Calculated mean nearest-neighbour distance and density of crystals of three elements

The table lists the mean nearest-neighbour distance and density of 14 crystals of three elements, calculated with PET-OMat-S in UPET 0.3.1. Unlike the other columns, the mean atomic mass is taken from the formula, not from the calculations.

```
crystal,structure,mean atomic mass (u),mean nearest-neighbour distance (Å),density (g/cm³)
In2AuBi,F-43m,158.90,3.2424,10.1
Mn2Hg2N,Cmmm,105.01,2.3501,9.5
MnFe2Ni3,P2/m,57.12,2.4954,8.3
Nb7MoN8,P2/m,53.65,2.1801,8.1
Hg4SeS3,P-43m,122.19,2.6175,7.3
KW3O9,P6mm,56.51,2.0478,6.4
ZrVC2,P4/mmm,41.55,2.2104,6.2
W2TeO9,Cm,53.27,1.9212,5.8
Sn2TeS,P4/mmm,99.27,3.0786,5.6
Sc2InN3,P3m1,41.13,2.1225,4.5
TiVO4,I4_1md,27.13,1.9268,4.3
Si5P6O25,R-3,20.17,1.5615,2.7
Na4FeO3,Cc,24.48,2.1144,2.6
Li18Si3Ge5,P3m1,22.01,2.5674,2.4
```

Of the crystals in the table, In2AuBi has the largest mean nearest-neighbour distance, 3.2424 Å, and Si5P6O25 the smallest mean nearest-neighbour distance, 1.5615 Å. Crystals with a higher mean atomic mass tend to have a larger mean nearest-neighbour distance as well, though not without exception. The tendency does not hold for KW3O9 and Li18Si3Ge5. Although KW3O9 has a higher mean atomic mass (56.51 u, compared with 22.01 u), its mean nearest-neighbour distance is smaller: 2.0478 Å against 2.5674 Å.